For 8 crystals that contain oxygen, the table gives the effective electron mass and electronic permittivity. The values come from calculations with PBEsol, carried out in the unnamed plane-wave code.

```
crystal       structure  electron mass (mₑ)  electronic relative permittivity
Ba2SrCaNb2O9      P-3m1               0.897                             4.528
BaSrTi2O6           R3m               0.758                             6.107
BaAlGaO4           P6_3               0.406                             3.248
YAl3O6               R3               0.425                             3.765
NbTlO4             P2/c               0.883                             6.573
AlAgO2             R-3m               0.498                             6.020
Be4SO3            P-43m               0.448                             3.936
TaNbH2O6            R-3               0.533                             7.292
```

Among these crystals, TaNbH2O6 reaches the highest electronic permittivity. The crystal with the lowest electronic permittivity is BaAlGaO4. Crystals with a higher electronic permittivity tend to have a larger effective electron mass as well. TaNbH2O6 and Ba2SrCaNb2O9 form an exception. The electronic permittivity of TaNbH2O6 (7.292) is higher than that of Ba2SrCaNb2O9 (4.528). Even so, the effective electron mass of TaNbH2O6 (0.533 mₑ) is smaller than that of Ba2SrCaNb2O9 (0.897 mₑ).